**Calculated mean nearest-neighbour distance, Drude plasma energy and density of states near the Fermi level for elemental crystals**

Calculations with revPBE in SIESTA 5.4.2 gave the mean nearest-neighbour distance, Drude plasma energy and density of states near the Fermi level of the 10 elemental crystals listed here.

| crystal | structure | mean nearest-neighbour distance (Å) | Drude plasma energy (eV) | DOS within 0.2 eV of the Fermi level (states/eV per atom) |
|---|---|---|---|---|
| Nb | bcc | 2.879 | 8.95 | 1.56 |
| Rh | fcc | 2.723 | 9.70 | 1.42 |
| Ta | bcc | 2.885 | 8.62 | 1.35 |
| Hf | hcp | 3.150 | 4.14 | 0.78 |
| Mo | bcc | 2.748 | 8.43 | 0.63 |
| Li | bcc | 3.001 | 6.69 | 0.48 |
| Na | bcc | 3.682 | 6.04 | 0.45 |
| W | bcc | 2.771 | 7.25 | 0.44 |
| Al | fcc | 2.850 | 12.32 | 0.38 |
| Zn | hcp | 2.711 | 9.05 | 0.23 |

Crystals with a higher Drude plasma energy tended to have a smaller mean nearest-neighbour distance. Not every crystal followed this tendency. Nb, with a Drude plasma energy of 8.95 eV, had a higher Drude plasma energy than Mo (8.43 eV), yet its mean nearest-neighbour distance of 2.879 Å was larger than the 2.748 Å of Mo. Another exception was found for Ta and W. Although Ta had the higher Drude plasma energy, at 8.62 eV compared with 7.25 eV for W, its mean nearest-neighbour distance (2.885 Å) was larger than that of W (2.771 Å). No crystal in the table exceeded Al in Drude plasma energy, which came to 12.32 eV, and none fell below Hf, at 4.14 eV.